## Minimum optical phonon frequency and density across crystals of space group Fm-3m

The table we put together listed the minimum optical phonon frequency and density of 18 crystals of space group Fm-3m, all calculated with PET-MAD-S 1.6 in UPET 0.3.1.

```json
[
  {"crystal": "KLi2InF6", "min. optical phonon at Γ (cm⁻¹)": -267.32, "density (g/cm³)": 2.59},
  {"crystal": "Na2LiScF6", "min. optical phonon at Γ (cm⁻¹)": -132.90, "density (g/cm³)": 2.86},
  {"crystal": "K2AgWF6", "min. optical phonon at Γ (cm⁻¹)": -115.22, "density (g/cm³)": 4.67},
  {"crystal": "Cs2RbBiF6", "min. optical phonon at Γ (cm⁻¹)": -79.55, "density (g/cm³)": 4.75},
  {"crystal": "Ba2MgWS6", "min. optical phonon at Γ (cm⁻¹)": -52.80, "density (g/cm³)": 4.84},
  {"crystal": "ScInAg2F6", "min. optical phonon at Γ (cm⁻¹)": -112.12, "density (g/cm³)": 5.08},
  {"crystal": "Cs2GaCuI6", "min. optical phonon at Γ (cm⁻¹)": -26.12, "density (g/cm³)": 5.18},
  {"crystal": "ScPb2SbS6", "min. optical phonon at Γ (cm⁻¹)": -173.47, "density (g/cm³)": 5.36},
  {"crystal": "YPb2PS6", "min. optical phonon at Γ (cm⁻¹)": -167.23, "density (g/cm³)": 5.37},
  {"crystal": "ScPb2BiS6", "min. optical phonon at Γ (cm⁻¹)": -167.45, "density (g/cm³)": 5.57},
  {"crystal": "Sr2ZnMoO6", "min. optical phonon at Γ (cm⁻¹)": -134.68, "density (g/cm³)": 5.77},
  {"crystal": "Sr3WO6", "min. optical phonon at Γ (cm⁻¹)": -155.81, "density (g/cm³)": 5.89},
  {"crystal": "Cs2CuPdF6", "min. optical phonon at Γ (cm⁻¹)": -225.12, "density (g/cm³)": 5.92},
  {"crystal": "Cs2TlWF6", "min. optical phonon at Γ (cm⁻¹)": -56.51, "density (g/cm³)": 6.18},
  {"crystal": "BaSrSn6", "min. optical phonon at Γ (cm⁻¹)": -81.89, "density (g/cm³)": 6.54},
  {"crystal": "CaMoPb2O6", "min. optical phonon at Γ (cm⁻¹)": -200.36, "density (g/cm³)": 7.57},
  {"crystal": "Cu3Bi", "min. optical phonon at Γ (cm⁻¹)": 63.71, "density (g/cm³)": 10.43},
  {"crystal": "LaAu3", "min. optical phonon at Γ (cm⁻¹)": 63.94, "density (g/cm³)": 13.67}
]
```

We looked for a link between minimum optical phonon frequency and density and, for these crystals, did not find a clear one. We grouped together the 7 crystals that contain fluorine. Their density averaged 4.58 g/cm³, while the other crystals averaged 6.93 g/cm³. When we listed the phonon frequencies, we gave imaginary ones a minus sign. So a negative value in that table meant the structure was not stable in this form.